For 12 films with (111) faces I ran PBEsol calculations in VASP. The table shows the resulting work function and density of states near the Fermi level. Before these calculations, the geometries had already been relaxed with PBE.

| crystal | crystal structure | film | work function (eV) | DOS within 0.2 eV of the Fermi level (states/eV per atom) |
|---|---|---|---|---|
| Pt(111) | fcc | 11.5 Å | 5.83 | 2.08 |
| Fe3Pt(111) | Cu3Au type | 4.3 Å | 4.86 | 1.27 |
| Co(111) | fcc | 10.2 Å | 5.11 | 1.17 |
| Ta(111) | – | 10 Å, Ta at the surface | 3.91 | 1.16 |
| Nb2Ni3Ir3(111) | – | 9 Å, Ni at the surface | 4.74 | 0.79 |
| CoSi2(111) | fluorite | 6.2 Å | 5.18 | 0.59 |
| Co2CuSi3(111) | – | 12 Å, Cu at the surface | 4.54 | 0.45 |
| Ga2Au(111) | antifluorite | 14.3 Å | 4.30 | 0.40 |
| ScBe3B2(111) | – | 11 Å, Sc at the surface | 3.83 | 0.38 |
| Be2B(111) | – | 11 Å, Be at the surface | 4.60 | 0.32 |
| Ag(111) | fcc | 4.8 Å | 4.68 | 0.31 |
| Sr2CoH6(111) | Fm-3m | 8.6 Å | 1.21 | 0.26 |

As a rough trend, the entries with a larger work function also have a higher density of states near the Fermi level. It doesn't hold for every pair. For Ag(111) I get a work function of 4.68 eV and a density of states near the Fermi level of 0.31 states/eV per atom, for Ta(111) a work function of 3.91 eV and a density of states near the Fermi level of 1.16 states/eV per atom, so Ag(111) has the larger work function but its density of states near the Fermi level is lower. Of all the entries, Pt(111) comes out with the highest density of states near the Fermi level (2.08 states/eV per atom), while the lowest density of states near the Fermi level belongs to Sr2CoH6(111) (0.26 states/eV per atom).